Calculated values for crystals of space group C2/m: density and shear modulus

Each of the 12 crystals of space group C2/m in the table has been treated with MACE-MPA-0 in MACE, and the density and shear modulus given there are the results of these calculations.

| crystal | density (g/cm³) | shear modulus (GPa) |
|---|---|---|
| Co2PdPt | 12.79 | 93 |
| Zr2Ta5C7 | 11.94 | 219 |
| Pt6Si3Ge | 14.14 | 59 |
| Li12IBr2Cl9 | 2.54 | 17 |
| Lu4ZrSe4O4 | 7.90 | 39 |
| Ti3GeO8 | 4.56 | 107 |
| NbWGe4 | 9.81 | 108 |
| HfTiZn2O6 | 5.93 | 72 |
| Co2NiPt | 12.45 | 102 |
| Zr2HfWS8 | 5.05 | 24 |
| Hf4SnO10 | 10.04 | 108 |
| LiAu7O4 | 11.57 | 7 |

In this set, knowing the shear modulus of a crystal says little about its density.